Crystals that contain nitrogen: maximum zone-centre phonon frequency without LO shift, mean nearest-neighbour distance and elastic constant C11

This report covers 16 crystals that contain nitrogen. Their maximum zone-centre phonon frequency without LO shift, mean nearest-neighbour distance and elastic constant C11 were obtained from vdW-DF-cx calculations carried out with SIESTA 5.4.2. Unlike the other columns, the mean atomic mass needs no calculation. It follows from the formula.

| crystal | max. phonon at Γ, no LO shift (cm⁻¹) | mean nearest-neighbour distance (Å) | C11 (GPa) | mean atomic mass (u) |
|---|---|---|---|---|
| Cu2CN2 (I4/mmm) | 1945.8 | 1.60 | 84.09 | 33 |
| ZnSiN2 (P3m1) | 995.1 | 1.79 | 313.15 | 30 |
| ZnGeN2 (R3m) | 752.9 | 1.89 | 274.68 | 42 |
| Sc2AlN3 (I-4m2) | 698.9 | 2.02 | 264.93 | 26 |
| GaN (wurtzite) | 659.8 | 1.96 | 332.86 | 42 |
| Al2PN (R3m) | 630.7 | 2.04 | 163.69 | 25 |
| Zn2NCl (P3m1) | 592.0 | 2.05 | 150.67 | 45 |
| Zn2BrN (P3m1) | 588.3 | 2.09 | 152.71 | 56 |
| HfWN2 (P-6m2) | 580.2 | 2.19 | 562.03 | 98 |
| Zn2IN (P3m1) | 578.1 | 2.15 | 135.19 | 68 |
| ScInN2 (R-3m) | 573.4 | 2.27 | 374.96 | 47 |
| HfMoN2 (P-6m2) | 561.6 | 2.19 | 498.47 | 76 |
| TiN (rock salt) | 545.1 | 2.11 | 629.12 | 31 |
| HfN (rock salt) | 509.5 | 2.26 | 608.72 | 96 |
| ZrN (rock salt) | 497.3 | 2.29 | 588.98 | 53 |
| ScN (rock salt) | 309.0 | 2.24 | 422.00 | 29 |

Among these crystals, ScN has the lowest maximum zone-centre phonon frequency without LO shift, 309.0 cm⁻¹, while Cu2CN2 has the highest maximum zone-centre phonon frequency without LO shift, 1945.8 cm⁻¹. Crystals with a higher maximum zone-centre phonon frequency without LO shift tend to have a smaller mean nearest-neighbour distance, though this is not a strict rule. An example that breaks the trend is HfWN2, which has a higher maximum zone-centre phonon frequency without LO shift than TiN (580.2 cm⁻¹ and 545.1 cm⁻¹) but a mean nearest-neighbour distance that is larger (2.19 Å and 2.11 Å).